The table below lists the distance to the site's neighbours and change in volume per atom of 15 point defects in crystals that contain oxygen, all calculated with MACE-MPA-0 in MACE 0.3.16.

| crystal | crystal structure | defect | mean distance to neighbours (Å) | change in volume (%) |
|---|---|---|---|---|
| CaO | rock salt | Si-doped, cell of 32 atoms | 2.67 | 5.9 |
| CeO2 | fluorite | P-doped, cell of 24 atoms | 2.55 | 4.8 |
| LuTaO4 | C2/c | Sr-doped, cell of 24 atoms | 2.50 | 4.6 |
| Al4GeO8 | C2/m | 25% Zn | 1.93 | 3.9 |
| NbPO5 | P4/nmm | Si-doped, cell of 28 atoms | 1.63 | 3.0 |
| TiO2 | P4_2/mnm | Sb-doped, cell of 24 atoms | 2.02 | 2.4 |
| CaTa4O11 | P6_322 | P-doped, cell of 32 atoms | 2.44 | 2.0 |
| AlInO3 | R32 | N-doped, cell of 40 atoms | 2.01 | 0.7 |
| NiO | rock salt | Zn-doped, cell of 32 atoms | 2.15 | 0.4 |
| SnO2 | rutile | 12.5% Au | 2.11 | 0.3 |
| MgTi2O5 | Cmcm | V-doped, cell of 48 atoms | 1.99 | -0.1 |
| K2TaNbO6 | Fm-3m | Ca-doped, cell of 30 atoms | 2.80 | -0.3 |
| Hf2SiGeO8 | I-4 | Nb-doped, cell of 24 atoms | 2.17 | -0.8 |
| ZrTi2O | Cmmm | 12.5% W | 3.08 | -1.0 |
| ZrSiO4 | I4_1/amd | Ta-doped, cell of 48 atoms | 2.14 | -1.2 |

I don't see any clear relation between change in volume per atom and distance to the site's neighbours in this table.